## Films with (11-20) faces: electron affinity, surface energy, ionisation energy and band gap

The electron affinity, surface energy, ionisation energy and band gap tabulated here were calculated for 15 films with (11-20) faces. The calculations used PBEsol and were run in GPAW.

```json
[
  {"crystal": "MgGeSe3(11-20)", "crystal structure": "R3c", "film": "13.2 Å", "electron affinity (eV)": 5.39, "surface energy (J/m²)": 0.3, "ionisation energy (eV)": 5.9, "band gap (eV)": 0.55},
  {"crystal": "InAlSb2(11-20)", "crystal structure": "P3m1", "film": "6.7 Å", "electron affinity (eV)": 4.52, "surface energy (J/m²)": 0.5, "ionisation energy (eV)": 5.0, "band gap (eV)": 0.47},
  {"crystal": "AlInSbP(11-20)", "crystal structure": "P3m1", "film": "6.4 Å", "electron affinity (eV)": 4.45, "surface energy (J/m²)": 0.6, "ionisation energy (eV)": 5.2, "band gap (eV)": 0.72},
  {"crystal": "CdS(11-20)", "crystal structure": "wurtzite", "film": "8.3 Å", "electron affinity (eV)": 4.29, "surface energy (J/m²)": 0.4, "ionisation energy (eV)": 6.1, "band gap (eV)": 1.84},
  {"crystal": "AgInTe2(11-20)", "crystal structure": "P3m1", "film": "9.1 Å", "electron affinity (eV)": 4.28, "surface energy (J/m²)": 0.2, "ionisation energy (eV)": 5.2, "band gap (eV)": 0.89},
  {"crystal": "CdHgTeS(11-20)", "crystal structure": "P3m1", "film": "6.5 Å", "electron affinity (eV)": 4.00, "surface energy (J/m²)": 0.2, "ionisation energy (eV)": 5.5, "band gap (eV)": 1.49},
  {"crystal": "Cd2AsI(11-20)", "crystal structure": "R3m", "film": "9.0 Å", "electron affinity (eV)": 4.00, "surface energy (J/m²)": 0.2, "ionisation energy (eV)": 5.2, "band gap (eV)": 1.19},
  {"crystal": "Ga3SbAs2(11-20)", "crystal structure": "P3m1", "film": "4.1 Å", "electron affinity (eV)": 3.82, "surface energy (J/m²)": 0.5, "ionisation energy (eV)": 5.1, "band gap (eV)": 1.30},
  {"crystal": "ScTlSe2(11-20)", "crystal structure": "R-3m", "film": "7.8 Å", "electron affinity (eV)": 3.55, "surface energy (J/m²)": 0.5, "ionisation energy (eV)": 4.8, "band gap (eV)": 1.25},
  {"crystal": "Mg2PCl(11-20)", "crystal structure": "P-6m2", "film": "4.5 Å", "electron affinity (eV)": 3.35, "surface energy (J/m²)": 0.3, "ionisation energy (eV)": 5.3, "band gap (eV)": 1.94},
  {"crystal": "Ca2SbCl(11-20)", "crystal structure": "P3m1", "film": "11.4 Å", "electron affinity (eV)": 2.76, "surface energy (J/m²)": 0.5, "ionisation energy (eV)": 4.0, "band gap (eV)": 1.23},
  {"crystal": "Sr2SO(11-20)", "crystal structure": "R-3m", "film": "5.9 Å", "electron affinity (eV)": 2.32, "surface energy (J/m²)": 0.9, "ionisation energy (eV)": 3.9, "band gap (eV)": 1.57},
  {"crystal": "YAlN2(11-20)", "crystal structure": "P3m1", "film": "3.5 Å", "electron affinity (eV)": 1.95, "surface energy (J/m²)": 1.0, "ionisation energy (eV)": 3.8, "band gap (eV)": 1.81},
  {"crystal": "Sr2PH(11-20)", "crystal structure": "P3m1", "film": "4.4 Å", "electron affinity (eV)": 1.78, "surface energy (J/m²)": 0.5, "ionisation energy (eV)": 3.2, "band gap (eV)": 1.45},
  {"crystal": "K4ZnP2(11-20)", "crystal structure": "R-3m", "film": "5.6 Å", "electron affinity (eV)": 1.44, "surface energy (J/m²)": 0.3, "ionisation energy (eV)": 2.0, "band gap (eV)": 0.60}
]
```

Crystals with a higher ionisation energy tend, on the whole, to have a larger electron affinity as well. Mg2PCl(11-20) and InAlSb2(11-20) illustrate an exception: the ionisation energy of Mg2PCl(11-20) (5.3 eV) is higher than that of InAlSb2(11-20) (5.0 eV), but the electron affinity of Mg2PCl(11-20) (3.35 eV) is smaller than that of InAlSb2(11-20) (4.52 eV).

The 3 crystals that contain cadmium have a mean ionisation energy of 5.6 eV, against 4.5 eV for the rest. The highest ionisation energy in the table belongs to CdS(11-20) (6.1 eV). The lowest ionisation energy belongs to K4ZnP2(11-20) (2.0 eV).